Crystals with the half-Heusler structure: computed band gap, Young's modulus and Debye temperature

I calculated the band gap, Young's modulus and Debye temperature of 9 crystals with the half-Heusler structure with LDA in VASP 6.6.1. The results are in the table.

```
crystal	band gap (eV)	Young's modulus (GPa)	elastic Debye temperature (K)
PtMoSi	0.000	23.0	114
AlCuAg	0.000	30.0	165
MgCdGe	0.000	61.8	248
ScPdSb	0.317	139.8	327
HfRhP	1.128	169.8	323
ZrPtGe	1.281	175.1	314
TiPtGe	0.875	175.3	328
HfPtGe	1.223	179.7	284
TiNiGe	0.671	238.8	502
```

There is a tendency for the Young's modulus to be higher in crystals whose Debye temperature is higher. Not every pair follows the tendency. ScPdSb has a higher Debye temperature than HfPtGe (327 K against 284 K), yet its Young's modulus of 139.8 GPa is lower than the 179.7 GPa of HfPtGe. TiNiGe has the highest Debye temperature in the table (502 K). The lowest Debye temperature belongs to PtMoSi (114 K). With one element replaced by the next down its group, the Debye temperature falls throughout: TiPtGe 328 K, ZrPtGe 314 K, HfPtGe 284 K. The 5 crystals that contain germanium have a mean Debye temperature of 335 K. For the others the mean is 232 K.